Minimum direct gap and ionisation energy of films that contain lithium

Let's look at 16 films that contain lithium. We use VASP with PBEsol to calculate their minimum direct gap and ionisation energy, and the table sums them up. Before these calculations, we relax the crystal structures with a different method, PBE.

| crystal | crystal structure | film | minimum direct gap (eV) | ionisation energy (eV) |
|---|---|---|---|---|
| LiCl(11-20) | wurtzite | 13.7 Å | 5.8 | 7.570 |
| LiNbO3(11-20) | R3c | 7.8 Å | 3.0 | 7.228 |
| LiTaO3(11-20) | R3c | 10.4 Å | 3.4 | 6.695 |
| LiGaSe2(11-20) | R3m | 4.1 Å | 2.6 | 6.300 |
| LiScS2(11-20) | R-3m | 3.7 Å | 2.9 | 6.278 |
| LiSiNO(100) | Pca2_1 | 7.9 Å | 3.5 | 6.038 |
| Li4SiGeS6(010) | Cm | 11.8 Å | 2.5 | 5.962 |
| LiAlO2(11-20) | R-3m | 7.1 Å | 3.3 | 5.728 |
| Li2Ga2TeSe3(11-20) | – | 8 Å, Te at the surface | 1.2 | 5.678 |
| LiBC5(010) | Amm2 | 11.5 Å | 1.1 | 5.252 |
| Li6TeO6(10-11) | R-3 | 10.0 Å | 2.7 | 4.994 |
| LiP5(100) | Pna2_1 | 10.5 Å | 0.7 | 4.492 |
| LiBeAs(100) | P4/nmm | 11.3 Å | 1.6 | 4.229 |
| Li3Sb(110) | Fm-3m | 4.6 Å | 0.6 | 3.530 |
| Li3As(11-20) | P6/mmm | 4.5 Å | 1.3 | 3.426 |
| Li3Bi(0001) | P6_3/mmc | 8.5 Å | 0.9 | 3.111 |

Ionisation energy and minimum direct gap tend to move together here: a higher ionisation energy usually comes with a larger minimum direct gap. LiGaSe2(11-20) breaks this: its ionisation energy is 6.300 eV against 5.728 eV for LiAlO2(11-20), so it has the higher ionisation energy, yet its minimum direct gap of 2.6 eV is smaller than the 3.3 eV of LiAlO2(11-20). The minimum direct gap runs from 0.6 eV for Li3Sb(110) up to 5.8 eV for LiCl(11-20). We get a mean minimum direct gap of 3.2 eV for the 5 crystals that contain oxygen and 1.9 eV for all the others. With 5.728 eV for LiAlO2(11-20) and 5.678 eV for Li2Ga2TeSe3(11-20), the ionisation energy barely differs, yet we get 3.3 eV and 1.2 eV for the minimum direct gap.